Table of minimum direct gaps for crystals of space group I4/mmm

For 14 crystals of space group I4/mmm, the minimum direct gaps were calculated with LDA (VWN) in FLEUR and collected in the table below. The crystal structures had been relaxed with PBEsol before these calculations. The column of mean atomic mass was derived from the chemical formula alone and was not calculated.

| crystal | minimum direct gap (eV) | mean atomic mass (u) |
|---|---|---|
| Pb3Te2S | 0.17 | 151.5 |
| Ba2ZnN2 | 0.42 | 73.6 |
| Y2TeO2 | 2.20 | 67.5 |
| Ta2O5 | 1.57 | 63.1 |
| BaO2 | 2.05 | 56.4 |
| Y2InN3 | 0.69 | 55.8 |
| Ca5Se4O | 1.58 | 53.2 |
| K6SeS2 | 2.08 | 42.0 |
| Y2AlN3 | 0.52 | 41.1 |
| Mg2ZnO3 | 3.35 | 27.0 |
| Li5BrCl4 | 5.76 | 25.6 |
| Li6SeS2 | 3.26 | 20.5 |
| Na2Li3F5 | 6.71 | 16.2 |
| K2MgH4 | 3.55 | 15.2 |

The minimum direct gap ranged from 0.17 eV for Pb3Te2S to 6.71 eV for Na2Li3F5. A larger minimum direct gap tended to go with a lower mean atomic mass in this table. Not every pair followed it. Y2TeO2 had a larger minimum direct gap than Y2AlN3 (2.20 eV against 0.52 eV), but a mean atomic mass of 67.5 u, which was higher than the 41.1 u of Y2AlN3. Of the crystals in the table, 3 contain lithium. Their mean minimum direct gap was 5.24 eV, against 1.65 eV for the others.